Crystals of space group P6_3/mmc with their calculated maximum zone-centre phonon frequency without LO shift, longitudinal speed of sound, transverse speed of sound and elastic constant C44

The maximum zone-centre phonon frequency without LO shift, longitudinal speed of sound, transverse speed of sound and elastic constant C44 of 7 crystals of space group P6_3/mmc are collected here. Each value is the result of a calculation with PBE in Quantum ESPRESSO 7.5.

```json
[
  {"crystal": "Hf2SN2", "max. phonon at Γ, no LO shift (cm⁻¹)": 626.95, "longitudinal speed of sound (km/s)": 5.3, "transverse speed of sound (km/s)": 2.78, "C44 (GPa)": 78},
  {"crystal": "SrGa2P2", "max. phonon at Γ, no LO shift (cm⁻¹)": 303.14, "longitudinal speed of sound (km/s)": 5.3, "transverse speed of sound (km/s)": 3.24, "C44 (GPa)": 44},
  {"crystal": "GaInO3", "max. phonon at Γ, no LO shift (cm⁻¹)": 627.69, "longitudinal speed of sound (km/s)": 6.4, "transverse speed of sound (km/s)": 3.36, "C44 (GPa)": 88},
  {"crystal": "ScInO3", "max. phonon at Γ, no LO shift (cm⁻¹)": 615.04, "longitudinal speed of sound (km/s)": 6.6, "transverse speed of sound (km/s)": 3.37, "C44 (GPa)": 63},
  {"crystal": "CaGa2P2", "max. phonon at Γ, no LO shift (cm⁻¹)": 315.48, "longitudinal speed of sound (km/s)": 5.8, "transverse speed of sound (km/s)": 3.54, "C44 (GPa)": 44},
  {"crystal": "LiAlC", "max. phonon at Γ, no LO shift (cm⁻¹)": 738.52, "longitudinal speed of sound (km/s)": 8.0, "transverse speed of sound (km/s)": 4.78, "C44 (GPa)": 40},
  {"crystal": "Si", "max. phonon at Γ, no LO shift (cm⁻¹)": 497.96, "longitudinal speed of sound (km/s)": 8.6, "transverse speed of sound (km/s)": 5.20, "C44 (GPa)": 49}
]
```

The transverse speed of sound is highest for Si, at 5.20 km/s, and lowest for Hf2SN2, at 2.78 km/s. There is a broad trend in the table. A higher longitudinal speed of sound tends to go with a higher transverse speed of sound, though not in every case. Compare GaInO3 with CaGa2P2. With 6.4 km/s against 5.8 km/s, GaInO3 has the higher longitudinal speed of sound. Its transverse speed of sound, however, is lower, at 3.36 km/s against 3.54 km/s.